Computed mean nearest-neighbour distance and energy above the bulk of selected single layers that contain oxygen

The table below lists the mean nearest-neighbour distance and energy above the bulk of 6 single layers that contain oxygen, calculated with PET-MAD-S 1.6+D3(BJ) in UPET.

| crystal | mean nearest-neighbour distance (Å) | energy above the bulk (J/m²) |
|---|---|---|
| V2MoSiO10 | 1.6583 | 0.6 |
| CaCl2O4 | 1.7011 | 0.4 |
| CdMoTeO6 | 1.8627 | 0.6 |
| WMoO4 | 2.0124 | 0.4 |
| In2BrClO2 | 2.2891 | 0.2 |
| Tl2O | 2.5289 | 0.3 |

As the mean nearest-neighbour distance becomes larger, the energy above the bulk mostly becomes lower, with some exceptions. CdMoTeO6 and CaCl2O4 go against this tendency. The mean nearest-neighbour distance is larger for CdMoTeO6 (1.8627 Å) than for CaCl2O4 (1.7011 Å), whereas the energy above the bulk of CdMoTeO6, 0.6 J/m², is higher than that of CaCl2O4, 0.4 J/m². Tl2O has the largest mean nearest-neighbour distance in the table, at 2.5289 Å, whereas the smallest mean nearest-neighbour distance belongs to V2MoSiO10, at 1.6583 Å.